Calculated mean nearest-neighbour distance, density and net spin moment per atom of crystals with the cubic perovskite structure

Calculated values of the mean nearest-neighbour distance, density and net spin moment per atom are reported here for 7 crystals with the cubic perovskite structure. All calculations were carried out in VASP at the PBEsol level.

| crystal | mean nearest-neighbour distance (Å) | density (g/cm³) | net moment per atom (μB) |
|---|---|---|---|
| LaCrO3 | 2.08 | 6.969 | 0.6 |
| PrVO3 | 2.06 | 7.232 | 0.5 |
| LiMnF3 | 2.22 | 2.879 | 0.0 |
| MnTlF3 | 2.28 | 7.052 | 0.0 |
| PrCrSe3 | 2.60 | 6.454 | 0.0 |
| PrCrO3 | 2.06 | 7.310 | 0.0 |
| PrCrS3 | 2.46 | 5.112 | 0.0 |

A steady rise of the mean nearest-neighbour distance is found down the group in the series PrCrO3 2.06 Å, PrCrS3 2.46 Å, PrCrSe3 2.60 Å. Where the mean nearest-neighbour distance is larger, the density is mostly lower. Against the trend, a larger mean nearest-neighbour distance is found for PrCrSe3 than for LiMnF3 (2.60 Å and 2.22 Å), whereas the density of PrCrSe3 is higher: 6.454 g/cm³, compared with 2.879 g/cm³.